## Band gaps calculated for crystals of three elements

For 10 crystals of three elements, the band gaps are given in the following table. The values were obtained from calculations with evGW@r2SCAN in VASP 6.6.1. Before these calculations, the crystal structures had been relaxed with HSE06. The column of mean atomic mass was not produced by the calculations. It is simply worked out from the formula.

```
crystal                    mean atomic mass (u)  band gap (eV)
MgBe2N2 (P-3m1)                              14            6.3
LiNbO3 (R3c)                                 30            6.0
Si3Ge3N8 (R3)                                30            5.6
Si3Ge3N8 (C2)                                30            5.4
K2PtCl6 (Fm-3m)                              54            5.3
HfTiO4 (I-4m2)                               48            5.0
YBiO3 (P-3m1)                                69            3.4
NaNbO3 (cubic perovskite)                    33            3.4
KNbO3 (cubic perovskite)                     36            3.1
W3MoO12 (I4mm)                               52            1.5
```

In general, the mean atomic mass tends to be lower where the band gap is larger. This is a tendency, not a strict rule. The trend does not hold everywhere. Compared with KNbO3, K2PtCl6 has a larger band gap (5.3 eV against 3.1 eV), but its mean atomic mass is higher (54 u against 36 u).

The band gap of Si3Ge3N8 (C2) (5.4 eV) is close to that of K2PtCl6 (5.3 eV). Their mean atomic mass, however, differs clearly, with 30 u for Si3Ge3N8 (C2) against 54 u for K2PtCl6. For the 6 crystals that contain oxygen, the band gap averages 3.7 eV. The remaining crystals average 5.7 eV. The largest band gap in the table is found for MgBe2N2 (6.3 eV), and the smallest band gap for W3MoO12 (1.5 eV).